## Calculated values of density of states near the Fermi level and Fermi velocity for crystals with the rock-salt structure

For 7 crystals with the rock-salt structure, the density of states near the Fermi level and Fermi velocity were calculated with LDA using PySCF 2.15.1, and the results are given in the table. Prior to these calculations, the structures were relaxed with PBEsol. The column of mean atomic masses is given by the formula of each crystal rather than by the calculations.

| crystal | mean atomic mass (u) | DOS within 0.2 eV of the Fermi level (states/eV per atom) | mean Fermi velocity (×10⁵ m/s) |
|---|---|---|---|
| HoBi | 187.0 | 7.162 | 0.276 |
| HoSb | 143.3 | 7.067 | 0.286 |
| InTe | 121.2 | 0.438 | 10.638 |
| HoAs | 119.9 | 7.104 | 0.342 |
| TbSe | 119.0 | 2.877 | 1.497 |
| CeC | 76.1 | 0.833 | 3.119 |
| BP | 20.9 | 0.377 | 10.785 |

Crystals with a higher Fermi velocity tend to have a lower density of states near the Fermi level. An exception to this tendency is provided by HoAs and HoSb: HoAs has the higher Fermi velocity of the two (0.342 ×10⁵ m/s against 0.286 ×10⁵ m/s), yet its density of states near the Fermi level (7.104 states/eV per atom) is higher than that of HoSb (7.067 states/eV per atom). Values of the Fermi velocity range from 0.276 ×10⁵ m/s for HoBi to 10.785 ×10⁵ m/s for BP.